## Values of elastic constant C13, maximum zone-centre phonon frequency without LO shift and elastic constant C12 calculated for crystals of space group P4/mmm

Listed below are the elastic constant C13, maximum zone-centre phonon frequency without LO shift and elastic constant C12 of 16 crystals of space group P4/mmm, as calculated with PET-MAD-S 1.6 using UPET.

| crystal | C13 (GPa) | max. phonon at Γ, no LO shift (cm⁻¹) | C12 (GPa) |
|---|---|---|---|
| TaVRu2 | 144.4 | 287.2 | 110.8 |
| TaAl | 119.7 | 287.7 | 47.3 |
| LaYNi2Se6 | 63.1 | 283.6 | 384.6 |
| Ca3PbF8 | 50.2 | 424.2 | 63.7 |
| LiCu4Sb2P | 43.8 | 435.3 | 31.1 |
| KWN2F | 32.9 | 510.3 | 73.5 |
| ScAs2S4I | 32.8 | 277.5 | 53.5 |
| Cs2CuBiF6 | 21.8 | 378.5 | 30.8 |
| Cs2NaBiF6 | 15.3 | 440.8 | 21.0 |
| GeSnS2 | 15.0 | 118.4 | 57.9 |
| Cs2AuSbI6 | 12.4 | 122.2 | 12.8 |
| CsSnBrCl2 | 8.7 | 72.1 | 12.8 |
| Cs2LiAlI6 | 6.6 | 333.8 | 12.0 |
| K5ICl4 | 5.0 | 198.3 | 11.8 |
| Cs2HBr | 2.5 | 469.0 | 2.9 |
| Li4BN2Cl | 0.0 | 1711.3 | 44.6 |

- The elastic constant C13 is highest for TaVRu2 (144.4 GPa) and lowest for Li4BN2Cl (0.0 GPa).
- In general, a higher elastic constant C13 is accompanied by a higher elastic constant C12.
- This trend is not followed by Cs2AuSbI6 and Li4BN2Cl. For Cs2AuSbI6, the elastic constant C13 is 12.4 GPa and the elastic constant C12 is 12.8 GPa, while for Li4BN2Cl they are 0.0 GPa and 44.6 GPa. Thus the elastic constant C13 of Cs2AuSbI6 is higher, but its elastic constant C12 is lower.